**Young's modulus, mean nearest-neighbour distance, transverse speed of sound and elastic constant C33 across a set of crystals that contain tellurium**

Using VASP 6.6.1 at the PBEsol level, we computed the Young's modulus, mean nearest-neighbour distance, transverse speed of sound and elastic constant C33 of 13 crystals that contain tellurium. The table collects these results.

| crystal | Young's modulus (GPa) | mean nearest-neighbour distance (Å) | transverse speed of sound (km/s) | C33 (GPa) |
|---|---|---|---|---|
| PbTe (WC type) | 32.3 | 3.2491 | 1.2 | 94.35 |
| Hg4Te3Se (P3m1) | 36.3 | 2.7612 | 1.3 | 73.90 |
| CdHg5Te6 (P31m) | 36.5 | 2.8189 | 1.3 | 72.36 |
| CdTe (P6_422) | 46.3 | 2.8376 | 1.6 | 73.85 |
| GaInCdTe4 (I-4) | 41.6 | 2.6884 | 1.7 | 42.90 |
| MgPb3Te2Se2 (R3m) | 65.3 | 3.0042 | 1.8 | 72.95 |
| Cd3TeSe2 (P-3m1) | 71.3 | 2.8510 | 2.0 | 98.33 |
| Zn3Te2Se (P3m1) | 64.9 | 2.5416 | 2.1 | 99.53 |
| Sr2CaTe3 (P-3m1) | 56.6 | 3.2367 | 2.2 | 58.62 |
| HfSiTe (P4/nmm) | 106.3 | 2.7440 | 2.3 | 35.38 |
| BaTeS2 (P-42_1m) | 74.7 | 2.6758 | 2.4 | 69.91 |
| Zn3TeS2 (P3m1) | 77.4 | 2.3645 | 2.5 | 124.15 |
| Ge3Te2Se (I4/mmm) | 107.8 | 2.8411 | 2.7 | 176.04 |

In most cases, the crystal with the higher Young's modulus also has the higher transverse speed of sound. The tendency does not hold for MgPb3Te2Se2 and Sr2CaTe3. The Young's modulus of MgPb3Te2Se2 is higher, 65.3 GPa against 56.6 GPa, but its transverse speed of sound, 1.8 km/s, is lower than that of Sr2CaTe3, 2.2 km/s. The Young's modulus is highest for Ge3Te2Se, at 107.8 GPa, and lowest for PbTe, at 32.3 GPa.